**Table of crystals of space group R3 that contain germanium with their computed band gaps**

What you see in the table are the band gaps of 12 crystals of space group R3 that contain germanium, calculated with r2SCAN using GPAW. Unlike the other columns, the mean atomic mass is fixed by the formula alone.

```
crystal,mean atomic mass (u),band gap (eV)
Al3Pd4Ge,72.4,0.0
Hg2Ge2N3Cl3,69.5,0.6
Co3IrSi3Ge,65.7,0.0
Co4SiGe3,60.2,0.0
Ni3RuSi3Ge,54.3,0.0
Cd2Ge2N3Cl3,51.8,1.4
MgHfCdGeO6,48.4,3.7
Ge7C5,47.4,0.7
Zn2Ge2N3Cl3,42.4,1.6
MgZrCdGeO6,39.7,3.7
Mg2HfGeO6,39.6,5.1
Mg2Ge2N3Cl3,34.2,2.2
```

Here is a nice series: Zn2Ge2N3Cl3 1.6 eV, Cd2Ge2N3Cl3 1.4 eV, Hg2Ge2N3Cl3 0.6 eV. One element moves down its group, and the band gap shrinks with each step. If you sort by band gap, the mean atomic mass tends to drop as you go along. It is a tendency, not a strict rule. One pair that breaks the pattern is Hg2Ge2N3Cl3 and Ni3RuSi3Ge. The band gap of Hg2Ge2N3Cl3 is 0.6 eV and that of Ni3RuSi3Ge is 0.0 eV, yet the mean atomic mass of Hg2Ge2N3Cl3, 69.5 u, is higher than the 54.3 u of Ni3RuSi3Ge. If we split the table, the 3 crystals that contain oxygen average 4.2 eV in band gap, and the others average 0.7 eV.

These results say nothing about whether every crystal here can be made. Some are known only on paper.